# A table of formation energy and mean nearest-neighbour distance for crystals of space group R3m

The table below lists the formation energy and mean nearest-neighbour distance of 17 crystals of space group R3m, all calculated with WC in SIESTA.

```
crystal     formation energy (eV/atom)  mean nearest-neighbour distance (Å)
ZrSiGeC                           0.00                                 2.10
GaIn3As4                         -0.22                                 2.58
InAlN2                           -0.77                                 1.96
YInN2                            -0.94                                 2.20
ZrTaSiN                          -1.00                                 2.32
LuScBiSb                         -0.88                                 2.96
In5Sb4As                         -0.09                                 2.78
Si4Sn                             0.12                                 2.40
GaIn3N4                          -0.22                                 2.09
RbIO3                            -0.94                                 2.12
BaHfO2F2                         -3.62                                 2.19
ZnS                              -0.76                                 2.34
AlGaAsP                          -0.43                                 2.40
ZnCd4Te4Se                       -0.29                                 2.70
NiCu4AgSn2                        0.06                                 2.58
InBP2                             0.13                                 2.14
InAgSeS                          -0.39                                 2.72
```

The largest mean nearest-neighbour distance in this table is that of LuScBiSb, 2.96 Å, while the smallest is that of InAlN2, 1.96 Å. Knowing the formation energy of a crystal in this table tells us little about its mean nearest-neighbour distance.